### Comparison of crystals that contain nickel by Fermi velocity and density of states near the Fermi level

We calculated the Fermi velocity and density of states near the Fermi level of 7 crystals that contain nickel with LDA in GPAW and list the results below. Geometries come from a separate, earlier relaxation with r2SCAN.

```
crystal            mean Fermi velocity (×10⁵ m/s)  DOS within 0.2 eV of the Fermi level (states/eV per atom)
NiPtIr2 (Pmmm)                              2.973                                                       1.31
NiRuWMo (Pmm2)                              3.432                                                       0.97
LaNi2Si (R-3m)                              4.204                                                       0.72
Ni2AgSn (F-43m)                             5.893                                                       0.60
MgGaNi2 (Heusler)                           5.599                                                       0.58
AlNi (R-3m)                                 6.380                                                       0.39
NiSi (Pmmn)                                 5.868                                                       0.28
```

NiPtIr2 has the highest density of states near the Fermi level in the table, at 1.31 states/eV per atom, and NiSi the lowest, at 0.28 states/eV per atom. The Fermi velocity broadly decreases as the density of states near the Fermi level increases across the table. Compared with MgGaNi2, Ni2AgSn has a higher density of states near the Fermi level (0.60 states/eV per atom against 0.58 states/eV per atom) but a higher Fermi velocity (5.893 ×10⁵ m/s against 5.599 ×10⁵ m/s), contrary to the trend.